Work function and density of states near the Fermi level calculated for films that contain iridium

Calculated values of work function and density of states near the Fermi level are given below for 9 films that contain iridium. All were obtained with PBE using CP2K. Prior to these calculations, all structures were relaxed using PBEsol.

```
crystal          crystal structure                     film  work function (eV)  DOS within 0.2 eV of the Fermi level (states/eV per atom)
CoNi2IrSi4(010)                  –  12 Å, Ir at the surface               4.707                                                        0.4
PtIrSi2(010)                P2_1/m                    5.3 Å               4.901                                                        0.4
LaIrP(110)                  I4_1md                    7.3 Å               3.546                                                        0.5
TiIrO4(100)                   Cmmm                    6.4 Å               5.584                                                        0.5
Al2Cu2Ir(0001)                   –  10 Å, Ir at the surface               4.775                                                        0.6
TiIrSi2(010)                Pmc2_1                    9.3 Å               4.885                                                        0.7
NiPd2IrGe2(001)              P-4m2                    6.4 Å               4.623                                                        0.7
CuIr2(101)                  I4/mcm                    8.8 Å               5.108                                                        1.1
IrRu(11-20)                WC type                    8.1 Å               4.815                                                        1.5
```

Of all entries, the work function is largest for TiIrO4(100) (5.584 eV) and smallest for LaIrP(110) (3.546 eV). No systematic connection is found between the work function and the density of states near the Fermi level of the crystals listed.